## Mean nearest-neighbour distance and density of crystals that contain titanium

For this exercise I calculated the mean nearest-neighbour distance and density of 15 crystals that contain titanium with PBEsol, running the unnamed code, and collected the results in the table below. The mean atomic mass column is taken from the formula, not from the calculations. Whether all of these crystals can be made is not something these calculations show. Some of them exist only on paper.

```
crystal,structure,mean nearest-neighbour distance (Å),density (g/cm³),mean atomic mass (u)
TiIr3,Cu3Au type,2.710,18.415,156.13
TiWGe,C2/m,2.548,10.575,101.45
TiVIrMo,F-43m,2.639,11.353,96.74
ZrTi2Pb3O9,Cmmm,2.086,8.232,63.50
HfTiNbN3,Imm2,2.158,9.552,60.21
Zr2TiTaN4,P4/mmm,2.216,8.915,58.41
TiVSiGe,Pm,2.508,5.865,49.88
Sr2HfTiO6,I4/m,2.095,6.549,49.76
TiVW2O8,Cm,1.874,6.856,49.54
La3Ti2AlO9,P4/mmm,2.070,6.551,45.56
ZrTiS4,P2/c,2.399,3.537,44.56
HfTiV2O8,Pmmm,1.936,5.962,38.02
Na2La2Ti3O10,I4/mmm,1.999,4.996,36.91
MgTi,R-3m,2.885,3.227,36.09
TiO2,P4_2/nmc,1.886,4.574,26.62
```

The density ranges from 3.227 g/cm³ for MgTi up to 18.415 g/cm³ for TiIr3. I see a tendency for mean atomic mass and density to go up together, with some exceptions. Among the exceptions I count TiVSiGe and La3Ti2AlO9. Here the crystal with the higher mean atomic mass, TiVSiGe (49.88 u against 45.56 u), has the lower density (5.865 g/cm³ against 6.551 g/cm³). The volume per atom is 14.122 Å³ for TiVSiGe and 11.548 Å³ for La3Ti2AlO9. This is why TiVSiGe is less dense than La3Ti2AlO9 despite its heavier atoms: density is mean atomic mass divided by volume per atom.